### Table of mean nearest-neighbour distance, density and formation energy: crystals of space group P2/m

For 9 crystals of space group P2/m, the mean nearest-neighbour distance, density and formation energy were calculated with MACE-MPA-0, using MACE. The values are collected below. The mean atomic mass needs no calculation of the crystal. It is fixed by the chemical formula.

| crystal | mean nearest-neighbour distance (Å) | density (g/cm³) | mean atomic mass (u) | formation energy (eV/atom) |
|---|---|---|---|---|
| Zr2HfTiO8 | 2.1533 | 6.87 | 44.73 | -3.35 |
| Mg5CdO6 | 2.1344 | 4.41 | 27.49 | -2.51 |
| ZrMo3N4 | 2.1920 | 8.46 | 54.39 | -0.56 |
| W3MoSi8 | 2.6100 | 8.93 | 72.68 | -0.40 |
| Fe3CoNiPt3 | 2.6202 | 13.49 | 108.80 | -0.15 |
| WMo3 | 2.7334 | 12.42 | 117.92 | 0.00 |
| CrNiPdPt | 2.6666 | 12.13 | 103.05 | 0.02 |
| Al5Cd | 2.8549 | 3.88 | 41.22 | 0.08 |
| Fe3WSb4 | 2.6071 | 9.32 | 104.80 | 0.22 |

On the whole, the formation energy rises with the mean nearest-neighbour distance: where the mean nearest-neighbour distance is larger, the formation energy tends to be higher too. WMo3 and Fe3WSb4 go the other way. Although the mean nearest-neighbour distance of WMo3 is larger (2.7334 Å versus 2.6071 Å), its formation energy of 0.00 eV/atom is lower than the 0.22 eV/atom found for Fe3WSb4. The largest mean nearest-neighbour distance in the set belongs to Al5Cd at 2.8549 Å, the smallest to Mg5CdO6 at 2.1344 Å.